For 16 crystals of four elements, we calculated the volume per atom, minimum direct gap and maximum zone-centre phonon frequency without LO shift with rev-vdW-DF2, running CP2K. Here is what came out.

\begin{tabular}{lrrrr}
\hline
crystal & structure & volume per atom (Å³) & minimum direct gap (eV) & max. phonon at Γ, no LO shift (cm⁻¹) \\
\hline
Al3InSbP3 & Pmm2 & 24.2 & 0.92 & 415 \\
SrCaAsI & Pmm2 & 44.5 & 0.96 & 237 \\
Ba2TlPCl2 & P-6m2 & 35.2 & 0.49 & 245 \\
WMoSe2S2 & P3m1 & 19.3 & 1.40 & 433 \\
Zn2AlAgTe4 & I-42m & 30.5 & 0.85 & 295 \\
ZnPb3Se3S & R3m & 32.6 & 1.29 & 290 \\
YAl2InN4 & P-42m & 13.6 & 1.74 & 652 \\
SnBiSbTe4 & R3m & 34.6 & 0.27 & 154 \\
PtSnSe2S2 & P-3m1 & 22.4 & 1.01 & 312 \\
PtSnSe2S2 & P2/m & 22.6 & 0.55 & 298 \\
Zn2Cd2Te3Se & R3m & 31.1 & 0.31 & 220 \\
WMoTe3S & P3m1 & 24.0 & 0.38 & 386 \\
LiInSeS & I2\_12\_12\_1 & 24.7 & 1.71 & 369 \\
K2Ca2BrCl5 & Cmmm & 31.5 & 4.30 & 287 \\
PtSnSe3S & C2/m & 23.2 & 0.74 & 297 \\
Cs2Ca2BrCl5 & Cmmm & 32.4 & 4.96 & 267 \\
\hline
\end{tabular}

None of the other crystals reaches the maximum zone-centre phonon frequency without LO shift of YAl2InN4, which is 652 cm⁻¹, and none goes below that of SnBiSbTe4, which is 154 cm⁻¹. As a rough rule here, the larger the volume per atom, the lower the maximum zone-centre phonon frequency without LO shift. Compare Al3InSbP3 with PtSnSe2S2 (P-3m1). The volume per atom is larger for Al3InSbP3 (24.2 Å³ against 22.4 Å³), but the maximum zone-centre phonon frequency without LO shift of Al3InSbP3 is higher (415 cm⁻¹ against 312 cm⁻¹). The same happens with ZnPb3Se3S and Zn2Cd2Te3Se. At 32.6 Å³, ZnPb3Se3S has the larger volume per atom (31.1 Å³ for Zn2Cd2Te3Se), and still its maximum zone-centre phonon frequency without LO shift of 290 cm⁻¹ is higher than the 220 cm⁻¹ found for Zn2Cd2Te3Se.